Point defects in crystals that contain tungsten: change in volume per atom, distance to the site's neighbours and density of states near the Fermi level

We report the change in volume per atom, distance to the site's neighbours and density of states near the Fermi level of 6 point defects in crystals that contain tungsten. The values were obtained from HSEsol calculations in the unnamed plane-wave code.

```
crystal   crystal structure                      defect  change in volume (%)  mean distance to neighbours (Å)  DOS within 0.4 eV of the Fermi level (states/eV per atom)
WN                  WC type  Cl-doped, cell of 36 atoms                 2.924                            2.346                                                      0.369
WSi2                 I4/mmm  Na-doped, cell of 48 atoms                 0.908                            2.646                                                      0.097
NbWSi2C4               P3m1   B-doped, cell of 32 atoms                 0.876                            2.085                                                      0.242
Al2WMo5               P-4m2  Ti-doped, cell of 32 atoms                 0.000                            2.846                                                      0.314
Ta15W                 Pm-3m  Nb-doped, cell of 32 atoms                −0.033                            2.864                                                      1.018
Rh2WO6             P4_2/mnm  Cr-doped, cell of 36 atoms                −1.657                            1.919                                                      0.034
```

Crystals with a larger distance to the site's neighbours tend to have a higher density of states near the Fermi level as well. Na-doped WSi2 and Cl-doped WN run against this tendency. Na-doped WSi2 has the larger distance to the site's neighbours of the two (2.646 Å against 2.346 Å), yet its density of states near the Fermi level is lower (0.097 states/eV per atom against 0.369 states/eV per atom).

Across the table, the distance to the site's neighbours spans from 1.919 Å for Cr-doped Rh2WO6 up to 2.864 Å for Nb-doped Ta15W. The distance to the site's neighbours is almost equal for Ti-doped Al2WMo5 (2.846 Å) and Nb-doped Ta15W (2.864 Å), whereas the density of states near the Fermi level is 0.314 states/eV per atom and 1.018 states/eV per atom, respectively.